With MACE-MPA-0+D3(BJ) in MACE, we calculate the maximum shift of a host atom and outward shift of the neighbours of 9 point defects in crystals that contain gallium and list them below.

| crystal | crystal structure | defect | max. shift of a host atom (Å) | mean outward shift of neighbours (Å) |
|---|---|---|---|---|
| Ga4InP5 | Imm2 | In-on-Ga antisite (site 2 of 2), cell of 30 atoms | 0.147 | 0.14 |
| Ga3In2As5 | R3m | In-on-As antisite (site 1 of 5), cell of 30 atoms | 0.167 | 0.11 |
| Al3GaO6 | R3 | Al vacancy (site 2 of 3), cell of 39 atoms | 0.177 | 0.16 |
| Ga5InTe6 | Cm | In-on-Ga antisite (site 2 of 5), cell of 36 atoms | 0.227 | 0.14 |
| Al5GaN6 | P31m | N vacancy (site 2 of 3), cell of 35 atoms | 0.279 | −0.10 |
| Ga5As4P | R3m | Ga vacancy (site 4 of 5), cell of 29 atoms | 0.316 | −0.29 |
| Ga4In2As5P | Pmm2 | In vacancy (next to 2 As and 2 P), cell of 23 atoms | 0.418 | −0.32 |
| Ga3InSe4 | P3m1 | Ga vacancy (site 1 of 3), cell of 31 atoms | 0.778 | −0.43 |
| GaInTe2 | P-6m2 | Ga vacancy, cell of 31 atoms | 1.159 | −0.50 |

Where the maximum shift of a host atom is larger, the outward shift of the neighbours tends to be smaller. The tendency fails for the Al vacancy in Al3GaO6 against the In-on-Ga antisite in Ga4InP5: the maximum shift of a host atom of the Al vacancy in Al3GaO6 is larger (0.177 Å versus 0.147 Å), and still its outward shift of the neighbours is larger (0.16 Å versus 0.14 Å). We find the largest maximum shift of a host atom for the Ga vacancy in GaInTe2, at 1.159 Å, and the smallest maximum shift of a host atom for the In-on-Ga antisite in Ga4InP5, at 0.147 Å.